Calculations with PBEsol+U, performed in SIESTA 5.4.2, yield the effective electron mass and minimum direct gap of the 19 crystals that contain oxygen listed below. Structural relaxation preceded the calculations and was carried out with r2SCAN. Mean atomic masses are included for reference. They are fixed by the formula and are not calculated quantities.

| crystal | electron mass (mₑ) | mean atomic mass (u) | minimum direct gap (eV) |
|---|---|---|---|
| CuAgSb2O4 (Pmn2_1) | 0.75 | 59.87 | 0.5 |
| CoRh2O4 (spinel) | 0.46 | 46.96 | 0.8 |
| ZnCdSn4O10 (Amm2) | 0.19 | 50.79 | 0.9 |
| BaSn2PbO6 (Amm2) | 0.29 | 67.79 | 1.1 |
| TaNbAs2O10 (Pm) | 0.37 | 41.69 | 1.1 |
| AlInCu2O4 (P2/m) | 0.48 | 41.61 | 1.4 |
| TaNbV2O10 (Pm) | 0.76 | 38.27 | 1.4 |
| Ti2SnPb3O9 (P4/mmm) | 0.77 | 65.34 | 2.1 |
| Ba3HfTi2O9 (P4/mmm) | 0.69 | 55.35 | 2.3 |
| Ba3Ti2SnO9 (P4/mmm) | 0.50 | 51.36 | 2.4 |
| Hf2GeSnO8 (Cm) | 0.45 | 56.36 | 2.7 |
| SrTi3Pb2O9 (Amm2) | 0.81 | 52.64 | 2.7 |
| BaSrZr2O6 (P4/mmm) | 0.48 | 50.34 | 3.2 |
| TiO2 (C2/m) | 2.55 | 26.62 | 3.3 |
| Ba3Zr2HfO9 (Cmmm) | 0.47 | 61.13 | 3.4 |
| TiSiO4 (P2) | 1.80 | 23.32 | 3.9 |
| TiO2 (P3_221) | 1.41 | 26.62 | 3.9 |
| MgTiO3 (R3c) | 1.87 | 24.03 | 4.0 |
| ZrO2 (C2/m) | 2.30 | 41.07 | 4.5 |

A larger minimum direct gap goes, as a rule, with a larger effective electron mass. An exception is Hf2GeSnO8 compared with CuAgSb2O4. Although Hf2GeSnO8 has the larger minimum direct gap, 2.7 eV against 0.5 eV, its effective electron mass of 0.45 mₑ is smaller than the 0.75 mₑ of CuAgSb2O4. Of the crystals listed, 3 contain zirconium. Their mean minimum direct gap is 3.7 eV, while that of the others is 2.2 eV.